Density and volume per atom, calculated with LDA in VASP 6.6.1, for 15 crystals of space group R-3m. Values are below.

```
crystal     density (g/cm³)  volume per atom (Å³)
NbAlN2                 6.65                 9.238
TaNbC2                11.40                10.850
ZnCu3                  9.28                11.450
Y2ScAlN4               5.40                11.755
Zr5CN4                 7.36                11.822
Y2Sc3N5                5.24                12.127
Co3Ni2Si10             5.12                12.423
YInN2                  7.36                13.077
IrRu                  17.99                13.536
TaVS2                  8.80                13.970
ZnAg3                 10.44                15.464
ZnAu3                 17.10                15.929
Ti3SiS8                3.33                17.803
MgAl                   2.29                18.623
In                     7.54                25.279
```

The volume per atom of In is the largest here, 25.279 Å³. That of NbAlN2 is the smallest, 9.238 Å³. Volume per atom and density do not follow each other here in any clear way. Mean atomic mass in u, divided by volume per atom in Å³, times 1.6605: that is the density in g/cm³. One element changes down a group: ZnCu3 11.450 Å³, ZnAg3 15.464 Å³, ZnAu3 15.929 Å³. Volume per atom rises at each step. 5 crystals contain nitrogen. Their mean volume per atom is 11.604 Å³. The others average 15.533 Å³.